### Crystals that contain scandium: densities

To get a feel for how such data can be read, we start from a table of 9 crystals that contain scandium. Their densities were calculated with r2SCAN in GPAW. The mean atomic mass is listed only for comparison, since it can be found from the formula without any calculation.

```
crystal    structure  mean atomic mass (u)  density (g/cm³)
ScAgF4          R-3m                  38.1            4.852
ScAlN2         P-4m2                  25.0            3.349
LuScSi2O7         C2                  35.3            4.861
ScRh       CsCl type                  73.9            7.372
Sc2GeSnO7         Cm                  35.7            4.449
ScCl3      ReO3 type                  37.8            2.058
ScNbCS           R3m                  45.5            5.268
LaScTa2O8        I-4                  56.1            7.465
Sc3InC         Pm-3m                  52.3            4.637
```

As a rule of thumb for this table, a higher density mostly comes with a higher mean atomic mass, even if not every pair of crystals follows it. An exception can be found in LuScSi2O7 and ScCl3. With 4.861 g/cm³, LuScSi2O7 has a higher density than ScCl3 with 2.058 g/cm³, yet its mean atomic mass (35.3 u) is lower than the mean atomic mass of ScCl3 (37.8 u). Although the atoms of ScCl3 are heavier, it is the less dense of the two. This is because they take up more room, with a volume per atom of 30.52 Å³ against 12.05 Å³ for LuScSi2O7, and density is the mean atomic mass divided by the volume per atom. Reading down the column, we find that the density is highest for LaScTa2O8, at 7.465 g/cm³, and lowest for ScCl3, at 2.058 g/cm³.